# Calculated density of states near the Fermi level and Fermi velocity of crystals that contain zinc

Listed below are 12 crystals that contain zinc together with their density of states near the Fermi level and Fermi velocity. These values were obtained from r2SCAN+rVV10 calculations in VASP 6.6.1. The geometries were taken from an earlier relaxation with PBEsol. The mean atomic mass is included for reference. It is determined by the formula, not by the calculations.

| crystal | structure | mean atomic mass (u) | DOS within 0.2 eV of the Fermi level (states/eV per atom) | mean Fermi velocity (×10⁵ m/s) |
|---|---|---|---|---|
| ZnAg | R-3m | 87 | 0.26 | 13.191 |
| ZnHgSeO | P3m1 | 90 | 0.29 | 2.790 |
| ZnCo2Ge | Heusler | 64 | 0.59 | 2.596 |
| ZnFeTe2 | R3m | 94 | 0.44 | 3.258 |
| ZnCuO2 | P3m1 | 40 | 0.63 | 2.260 |
| ZnNiTe2 | R3m | 95 | 0.75 | 4.723 |
| Zn2CoAu | P4/mmm | 97 | 0.44 | 5.727 |
| ZnCoTe2 | R3m | 95 | 0.46 | 3.269 |
| Zn2AgAu | Heusler | 109 | 0.22 | 14.974 |
| ZnTe | rock salt | 96 | 0.42 | 6.461 |
| ZnCu | R-3m | 64 | 0.26 | 12.104 |
| MnZn2Au | P4/mmm | 96 | 0.49 | 5.500 |

Of the crystals in the table, Zn2AgAu has the highest Fermi velocity, at 14.974 ×10⁵ m/s, and ZnCuO2 has the lowest, at 2.260 ×10⁵ m/s. In general, crystals with a higher density of states near the Fermi level have a lower Fermi velocity, although the relation is not strict. This does not hold for MnZn2Au and ZnHgSeO. The density of states near the Fermi level is 0.49 states/eV per atom for MnZn2Au and 0.29 states/eV per atom for ZnHgSeO, whereas the Fermi velocity is 5.500 ×10⁵ m/s for MnZn2Au and 2.790 ×10⁵ m/s for ZnHgSeO, so that the Fermi velocity of MnZn2Au is higher.